Computed values for point defects in crystals that contain cobalt: maximum atomic spin moment, density of states near the Fermi level and substitution energy

The table below lists the calculated maximum atomic spin moment, density of states near the Fermi level and substitution energy of 9 point defects in crystals that contain cobalt, obtained with r2SCAN in VASP.

| crystal | crystal structure | defect | max. spin moment of an atom (μB) | DOS within 0.4 eV of the Fermi level (states/eV per atom) | substitution energy (eV) |
|---|---|---|---|---|---|
| FeCo | CsCl type | Bi-doped, cell of 32 atoms | 3.08 | 0.47 | 2.82 |
| Fe2CoGe | F-43m | Mn-doped, cell of 32 atoms | 3.00 | 0.61 | 0.20 |
| AlFeCo2 | Heusler | Ir-doped, cell of 32 atoms | 2.94 | 0.33 | -0.58 |
| GaFeCo2 | Heusler | Ge-doped, cell of 32 atoms | 2.94 | 0.39 | -0.03 |
| Co | hcp | As-doped, cell of 36 atoms | 1.82 | 0.84 | 0.05 |
| FeCo3B4 | Pm | Ga-doped, cell of 32 atoms | 1.67 | 0.39 | 2.28 |
| HfCo2 | cubic Laves | Ni-doped, cell of 24 atoms | 1.32 | 0.80 | 0.00 |
| TaAlCo2 | Heusler | Ir-doped, cell of 32 atoms | 1.25 | 0.20 | -0.68 |
| CoSi | CsCl type | Mn-doped, cell of 32 atoms | 1.07 | 0.28 | -0.21 |

At one end of the range sits As-doped Co, with a density of states near the Fermi level of 0.84 states/eV per atom. At the other end is Ir-doped TaAlCo2, with 0.20 states/eV per atom. Looking down the table, the crystals with a higher substitution energy mostly show a higher density of states near the Fermi level as well. Still, there are departures from the trend, such as Bi-doped FeCo and As-doped Co. Here Bi-doped FeCo has the higher substitution energy, at 2.82 eV against 0.05 eV, while its density of states near the Fermi level is lower, at 0.47 states/eV per atom against 0.84 states/eV per atom. Likewise, the substitution energy of Ga-doped FeCo3B4 (2.28 eV) is higher than that of Ni-doped HfCo2 (0.00 eV), even though the density of states near the Fermi level of Ga-doped FeCo3B4 is lower: 0.39 states/eV per atom against 0.80 states/eV per atom.

Each defect is treated as neutral, and its energy is for atoms exchanged with the pure elements.